# Computed volume per atom and band gap for crystals of space group C2/c

Listed below are the volume per atom and band gap of 16 crystals of space group C2/c, as calculated with PBE using VASP 6.6.1. The column for the mean atomic mass contains no calculated results, since this quantity is determined by the formula.

| crystal | mean atomic mass (u) | volume per atom (Å³) | band gap (eV) |
|---|---|---|---|
| ZrTa2C3 | 81.53 | 11.750 | 0.000 |
| Hf3NbN4 | 85.55 | 11.469 | 0.000 |
| Ni4B3 | 38.17 | 8.551 | 0.000 |
| Pb3TeSe2 | 151.19 | 31.834 | 0.532 |
| Li5HfP3 | 34.01 | 17.640 | 1.050 |
| Y3InN4 | 54.70 | 14.359 | 1.235 |
| BaNaCuO2 | 51.17 | 18.306 | 1.747 |
| AuAsO4 | 55.98 | 16.650 | 1.792 |
| Li6Hf2S7 | 41.54 | 18.581 | 1.900 |
| Al2Ge2O7 | 28.29 | 11.903 | 3.374 |
| TiSi2O6 | 22.23 | 12.063 | 3.377 |
| ScTaO4 | 48.32 | 11.350 | 3.745 |
| Li2TaNbO6 | 38.37 | 12.530 | 3.841 |
| ZrSi2O6 | 27.04 | 13.251 | 4.956 |
| HfSi2O6 | 36.74 | 13.022 | 5.547 |
| MgP2O6 | 20.25 | 11.705 | 5.549 |

The largest volume per atom in the table is found for Pb3TeSe2, at 31.834 Å³, and the smallest for Ni4B3, at 8.551 Å³. Within this set, the mean atomic masses and volumes per atom show no evident correlation. The volume per atom varies non-monotonically down the group in the series TiSi2O6 12.063 Å³, ZrSi2O6 13.251 Å³, HfSi2O6 13.022 Å³. Band gaps calculated with PBE are usually smaller than measured ones.